**Crystals of space group I-4: minimum direct gap, lattice parameter c, formation energy and mean nearest-neighbour distance from calculation**

This table gathers minimum direct gap, lattice parameter c, formation energy and mean nearest-neighbour distance for 6 crystals of space group I-4. All of them came from PW91 calculations run in GPAW.

```
crystal    minimum direct gap (eV)  c (Å)  formation energy (eV/atom)  mean nearest-neighbour distance (Å)
ZnHgSiTe4                     1.09  11.40                      -0.202                                 2.61
ZnHgSiSe4                     1.30  10.45                      -0.456                                 2.39
ZnHgSiS4                      1.98   9.83                      -0.575                                 2.24
SnSiO4                        3.47   7.82                      -2.048                                 1.70
TiSiO4                        4.24   7.96                      -2.902                                 1.67
SiGeO4                        4.59   7.51                      -2.167                                 1.67
```

The lattice parameter c ranged from 7.51 Å for SiGeO4 to 11.40 Å for ZnHgSiTe4. Crystals with a larger minimum direct gap mostly had a smaller lattice parameter c. One exception was TiSiO4 compared with SnSiO4. Its minimum direct gap was larger, at 4.24 eV versus 3.47 eV, but its lattice parameter c, at 7.96 Å, was larger than the 7.82 Å of SnSiO4. For the 3 crystals that contain oxygen, the average lattice parameter c was 7.76 Å. The remaining crystals averaged 10.56 Å. Along the series ZnHgSiS4 9.83 Å, ZnHgSiSe4 10.45 Å, ZnHgSiTe4 11.40 Å, in which one element moved down a group of the periodic table, the lattice parameter c rose at every step.